For 6 sheets that contain chromium, the ionisation energy and maximum atomic spin moment come from calculations with r2SCAN in VASP. The table collects them. The crystal structures were relaxed beforehand with another method, rev-vdW-DF2.

| crystal | form | ionisation energy (eV) | max. spin moment of an atom (μB) |
|---|---|---|---|
| CrSiTe3 | 2 layers | 5.20 | 3.301 |
| CrGeTe3 | 2 layers | 5.17 | 3.298 |
| CrAgP2Se6 | single layer | 5.68 | 3.084 |
| CrSBr | 2 layers | 6.39 | 3.051 |
| CrBr3 | 2 layers | 6.90 | 3.044 |
| CrPS4 | 2 layers | 6.08 | 2.972 |

The maximum atomic spin moment is largest for CrSiTe3 (3.301 μB) and smallest for CrPS4 (2.972 μB). The maximum atomic spin moment and the ionisation energy tend to move in opposite directions. A larger maximum atomic spin moment usually comes with a lower ionisation energy. CrSiTe3 and CrGeTe3 break the tendency. With 3.301 μB, CrSiTe3 has a larger maximum atomic spin moment than CrGeTe3, which has 3.298 μB. Yet the ionisation energy of CrSiTe3, 5.20 eV, is higher than that of CrGeTe3, 5.17 eV.